**The mean nearest-neighbour distance and formation energy of crystals of space group Cm**

This table collects calculated values of mean nearest-neighbour distance and formation energy for 12 crystals of space group Cm. The calculations used MACE-MPA-0+D3(BJ) as implemented in MACE.

```
crystal      mean nearest-neighbour distance (Å)  formation energy (eV/atom)
Zn2Al3InO8                                1.9165                       -2.46
LaLu5Al2O12                               1.9720                       -3.71
ZrHf2GeO8                                 1.9850                       -3.18
Al2In2PN3                                 2.0194                       -0.56
Ge2AsP                                    2.4018                       -0.01
Ag2HgSiTe3S                               2.4594                       -0.11
Al5InAs6                                  2.4610                       -0.38
Al2GaIn2As5                               2.4842                       -0.29
Sn2SeS3                                   2.5967                       -0.51
GePbAs2                                   2.6038                        0.15
Cd2TeSe                                   2.7080                       -0.46
Sb3AsTe5Se                                2.8147                       -0.07
```

Of all crystals in the table, GePbAs2 has the highest formation energy, at 0.15 eV/atom. The lowest formation energy belongs to LaLu5Al2O12, at -3.71 eV/atom. Crystals with a higher formation energy tend to have a larger mean nearest-neighbour distance as well. The tendency does not hold for Ge2AsP and Cd2TeSe. Although the formation energy is higher for Ge2AsP, at -0.01 eV/atom compared with -0.46 eV/atom, its mean nearest-neighbour distance of 2.4018 Å is smaller than the 2.7080 Å of Cd2TeSe. Averaged over the 3 crystals that contain oxygen, the formation energy is -3.12 eV/atom. For the remaining crystals the mean is -0.25 eV/atom.